# Calculated density of states near the Fermi level and maximum atomic spin moment of point defects in crystals that contain cobalt

Below are 9 point defects in crystals that contain cobalt, each with its density of states near the Fermi level and maximum atomic spin moment as calculated with PBE in the unnamed plane-wave code.

| crystal | crystal structure | defect | DOS within 0.4 eV of the Fermi level (states/eV per atom) | max. spin moment of an atom (μB) |
|---|---|---|---|---|
| CoNiCu2 | Cm | Al-doped, cell of 24 atoms | 0.94 | 1.604 |
| FeCo | C2/m | 25% Ni | 0.92 | 2.702 |
| TaNb2Co8Ni | Pmm2 | 6.25% Mn | 0.91 | 1.856 |
| Co2Cu3 | R-3m | 12.5% Ni | 0.88 | 1.653 |
| CoPdO2 | R-3m | Cu-doped, cell of 28 atoms | 0.44 | 0.662 |
| MnCoNi6 | P4/mmm | Ni-on-Co antisite, cell of 32 atoms | 1.22 | 3.294 |
| CoRh | WC type | N interstitial, cell of 37 atoms | 1.16 | 1.992 |
| Al2CoPt | P4/mmm | Pd-doped, cell of 32 atoms | 0.38 | 0.813 |
| FeCo6Pt7 | P4/mmm | 7.14% Pb | 1.15 | 2.993 |

The density of states near the Fermi level ranges from 0.38 states/eV per atom for Pd-doped Al2CoPt to 1.22 states/eV per atom for the Ni-on-Co antisite in MnCoNi6. Where the maximum atomic spin moment is larger, the density of states near the Fermi level is mostly higher too. Counter to this tendency, the density of states near the Fermi level of TaNb2Co8Ni with 6.25% Mn (0.91 states/eV per atom) is lower than that of Al-doped CoNiCu2 (0.94 states/eV per atom), even though the maximum atomic spin moment of TaNb2Co8Ni with 6.25% Mn is larger (1.856 μB vs 1.604 μB).